Density and volume per atom for a set of crystals that contain cobalt

For 10 crystals that contain cobalt, we calculated the density and volume per atom with PBEsol, using the unnamed code. The results are collected in the table. You do not need a calculation for the mean atomic mass: it is determined by the formula alone.

```
crystal              density (g/cm³)  volume per atom (Å³)  mean atomic mass (u)
Al4CoNi (P4/mmm)               4.222                14.786                  37.6
Co2Ru3Si10 (I4/mmm)            5.619                13.828                  46.8
Fe2Co3Pt3 (P-4m2)             14.415                12.581                 109.2
HfCo3 (R-3m)                  11.871                12.424                  88.8
FeCoS2 (Imm2)                  6.309                11.772                  44.7
Fe4Co3Pt (Cmmm)               10.597                11.660                  74.4
CoSnO3 (R-3)                   6.688                11.205                  45.1
Co3NiCu4 (Pm)                  9.362                10.857                  61.2
MgTiCo6C2 (P4/mmm)             7.278                10.262                  45.0
MnFe3Co4B4 (Amm2)              8.176                 8.487                  41.8
```

On the whole, the density rises with the mean atomic mass: where the mean atomic mass is higher, the density is mostly higher too. Not every pair fits. Take Co2Ru3Si10 (mean atomic mass 46.8 u, density 5.619 g/cm³) and MnFe3Co4B4 (mean atomic mass 41.8 u, density 8.176 g/cm³): Co2Ru3Si10 has the higher mean atomic mass, yet its density is lower. Why is Co2Ru3Si10 less dense than MnFe3Co4B4 when its atoms are heavier? They take up more room: 13.828 Å³ per atom for Co2Ru3Si10 and 8.487 Å³ for MnFe3Co4B4. With density equal to mean atomic mass over volume per atom, this accounts for the difference. With 14.415 g/cm³, the density of Fe2Co3Pt3 is the highest in this table. The density of Al4CoNi, 4.222 g/cm³, is the lowest.